The table lists the change in volume per atom and distance to the site's neighbours of 14 point defects in crystals that contain barium, calculated with SevenNet-l3i5 in SevenNet 0.13.0.

```
crystal     crystal structure                                                             defect  change in volume (%)  mean distance to neighbours (Å)
BaZrB2O6                  R-3                                          V-doped, cell of 40 atoms                 -2.41                            1.975
BaHfN2                 P4/nmm                                         Ta-doped, cell of 32 atoms                 -0.86                            2.071
Ba2MgGa7                P-4m2                                         Ag-doped, cell of 40 atoms                 -0.30                            2.696
BaTiO3                    R3m  K-doped, −1% biaxial strain in the (0001) plane, cell of 35 atoms                 -0.26                            2.885
BaCaTi2O6                Amm2                                          F-doped, cell of 30 atoms                 -0.02                            2.034
BaCd2P2                 P-3m1                                          S-doped, cell of 30 atoms                  0.08                            2.847
Ba2TiSnO6                P4mm                                          N-doped, cell of 40 atoms                  0.51                            2.102
BaCuP                P6_3/mmc                                         Ge-doped, cell of 24 atoms                  1.38                            2.466
BaZrO3       cubic perovskite                                                            16.7% N                  1.91                            2.184
BaCu2As2               I4/mmm                                         Sn-doped, cell of 25 atoms                  1.93                            2.739
BaH2                 fluorite                                          K-doped, cell of 48 atoms                  2.20                            2.946
Ba3SrTa2O9             P6_3/m                                         Se-doped, cell of 30 atoms                  2.75                            2.864
Ba2LaNbO6                C2/m                                         Cl-doped, cell of 30 atoms                  3.49                            2.603
Ba6Ni5O15                 R32                                         Pd-doped, cell of 26 atoms                  3.92                            2.029
```

Of the crystals in the table, Pd-doped Ba6Ni5O15 has the largest change in volume per atom at 3.92 %, and V-doped BaZrB2O6 has the smallest, at -2.41 %. No consistent pattern links the change in volume per atom to the distance to the site's neighbours in these data. BaZrO3 with 16.7% N and Sn-doped BaCu2As2 have nearly the same change in volume per atom (1.91 % and 1.93 %) but clearly different values of the distance to the site's neighbours: 2.184 Å and 2.739 Å.